Formation energy and Fermi velocity of crystals of three elements

The table below lists 17 crystals of three elements with their formation energy and Fermi velocity, all calculated with PW91 in SIESTA 5.4.2.

```
crystal	structure	formation energy (eV/atom)	mean Fermi velocity (×10⁵ m/s)
Li2InPd	F-43m	-0.499	8.7
B2SbN	P-4m2	0.521	6.7
ScGaAs2	R-3m	-0.558	4.9
ZrNbN2	P-6m2	-1.646	4.2
HfNbN2	R-3m	-1.622	8.2
ZrNbN2	R-3m	-1.636	8.1
TaInSe2	P-6m2	-0.652	4.4
ZrGeN2	P-6m2	-0.574	2.6
NbAlC2	R-3m	-0.133	6.7
TiAl2Ag	P4/mmm	-0.308	4.5
ZrRuN2	P-6m2	-0.434	2.7
ZrHfN2	P-6m2	-1.951	4.7
HfNbN	P3m1	-1.230	3.5
AlInAs2	P-6m2	-0.080	4.0
HfWN	P3m1	-0.810	6.1
ZrTiN2	P-6m2	-1.880	4.1
HfRuN	P3m1	-0.640	3.5
```

If we compare the formation energy with the Fermi velocity, no consistent pattern appears for these crystals. ZrNbN2 (P-6m2) and ZrNbN2 (R-3m) have nearly the same formation energy (-1.646 eV/atom and -1.636 eV/atom), yet their values of Fermi velocity differ clearly: 4.2 ×10⁵ m/s against 8.1 ×10⁵ m/s.